Calculated change in volume per atom, substitution energy and distance to the site's neighbours for point defects in crystals that contain magnesium

In this section we look at 9 point defects in crystals that contain magnesium, whose change in volume per atom, substitution energy and distance to the site's neighbours were calculated with SevenNet-0 in SevenNet 0.13.0 and are given in the table below.

| crystal | crystal structure | defect | change in volume (%) | substitution energy (eV) | mean distance to neighbours (Å) |
|---|---|---|---|---|---|
| MgGa2O4 | spinel | Li-doped, cell of 28 atoms | 0.07 | 2.9 | 2.01 |
| Mg2SiO4 | spinel | In-doped, cell of 28 atoms | 6.69 | 5.7 | 2.05 |
| Mg3ZnO4 | P2/m | Ga-doped, cell of 32 atoms | 1.48 | 1.2 | 2.13 |
| Mg2ZnO3 | I4/mmm | P-doped, cell of 30 atoms | 4.30 | 5.2 | 2.30 |
| Mg4Zn3O7 | C2/m | Cl-doped, cell of 42 atoms | 3.83 | 4.1 | 2.38 |
| Mg8SiGe3 | Pm-3m | In-doped, cell of 24 atoms | 0.88 | 0.6 | 2.83 |
| Li2Mg3As2S | P4/mmm | Sb-doped, cell of 32 atoms | 2.16 | 0.5 | 2.91 |
| MgCu2 | R-3m | In-doped, −1.5% biaxial strain in the (111) plane, cell of 24 atoms | 0.34 | 0.2 | 2.94 |
| Ca2Mg3Si | R-3m | Sb-doped, cell of 24 atoms | 1.30 | -1.3 | 3.07 |

In the table, In-doped Mg2SiO4 has the highest substitution energy and Sb-doped Ca2Mg3Si the lowest, with values of 5.7 eV and -1.3 eV respectively. We can see a general tendency here: where the substitution energy is higher, the distance to the site's neighbours is mostly smaller. Looking closely, P-doped Mg2ZnO3 and Li-doped MgGa2O4 do not fit the pattern. The substitution energy is 5.2 eV for P-doped Mg2ZnO3 and 2.9 eV for Li-doped MgGa2O4, while the distance to the site's neighbours is 2.30 Å for P-doped Mg2ZnO3 and 2.01 Å for Li-doped MgGa2O4, so the distance to the site's neighbours of P-doped Mg2ZnO3 is larger. We see the same kind of departure in Cl-doped Mg4Zn3O7 and Ga-doped Mg3ZnO4. Of the two, Cl-doped Mg4Zn3O7 has the higher substitution energy, with 4.1 eV against 1.2 eV for Ga-doped Mg3ZnO4, and yet the distance to the site's neighbours of Cl-doped Mg4Zn3O7, 2.38 Å, is larger than that of Ga-doped Mg3ZnO4, 2.13 Å. The defect energies are for neutral defects, with atoms exchanged with the pure elements.